Calculated formation energy, density of states near the Fermi level and mean nearest-neighbour distance of crystals of space group P6/mmm that contain platinum

The table lists the formation energy, density of states near the Fermi level and mean nearest-neighbour distance of 6 crystals of space group P6/mmm that contain platinum, calculated with r2SCAN in GPAW. Mean atomic masses were determined from the formulae and are not outputs of the calculations.

```
crystal   formation energy (eV/atom)  DOS within 0.2 eV of the Fermi level (states/eV per atom)  mean nearest-neighbour distance (Å)  mean atomic mass (u)
LuPt5                          -0.66                                                      0.671                                2.725                191.73
NaAlPt3                        -0.64                                                      0.313                                2.610                127.04
NaPt3B                         -0.49                                                      0.283                                2.272                123.81
LaCu3Pt2                       -0.57                                                      0.270                                2.683                119.95
Li2Pt                          -0.55                                                      0.217                                2.502                 69.65
NaPt3C                          0.00                                                      0.203                                2.238                124.05
```

- At the ends of the range of the mean nearest-neighbour distance stand LuPt5 (2.725 Å) and NaPt3C (2.238 Å).
- The formation energy and the mean nearest-neighbour distance tend to move in opposite directions, a higher formation energy usually being accompanied by a smaller mean nearest-neighbour distance.
- One departure from this is found for LaCu3Pt2 compared with NaAlPt3. The formation energy is higher for LaCu3Pt2 (-0.57 eV/atom against -0.64 eV/atom), but the mean nearest-neighbour distance is larger (2.683 Å against 2.610 Å).